## The density, degree of spin polarisation near the Fermi level and volume per atom of crystals that contain sulfur

We calculate the density, degree of spin polarisation near the Fermi level and volume per atom of 7 crystals that contain sulfur with rVV10, using VASP, and collect the values in the table below.

| crystal | structure | density (g/cm³) | degree of spin polarisation (%) | volume per atom (Å³) |
|---|---|---|---|---|
| CoPS3 | C2 | 3.4 | 4 | 17.978 |
| VS2 | P6_3mc | 3.6 | 4 | 17.807 |
| TiGaS2Br2 | Pmm2 | 4.0 | 66 | 23.874 |
| Ti2VSe2S4 | P3m1 | 4.0 | 46 | 20.012 |
| CoSBr | Pmmn | 4.7 | 17 | 20.080 |
| TiTeS | P-6m2 | 4.9 | 23 | 23.455 |
| ReMoS4 | P-6m2 | 6.1 | 24 | 18.505 |

The table shows a general tendency for the degree of spin polarisation near the Fermi level to increase along with the volume per atom, although not in every case. The tendency does not hold for CoSBr and ReMoS4. With 20.080 Å³ against 18.505 Å³, CoSBr has the larger volume per atom, yet its degree of spin polarisation near the Fermi level is lower: 17 % against 24 %. Another exception appears with TiTeS and Ti2VSe2S4. The volume per atom of TiTeS is larger, 23.455 Å³ compared with 20.012 Å³ for Ti2VSe2S4, but its degree of spin polarisation near the Fermi level (23 %) is lower than that of Ti2VSe2S4 (46 %). Averaged over the 3 crystals that contain titanium, the degree of spin polarisation near the Fermi level is 45 %, compared with 12 % for the rest.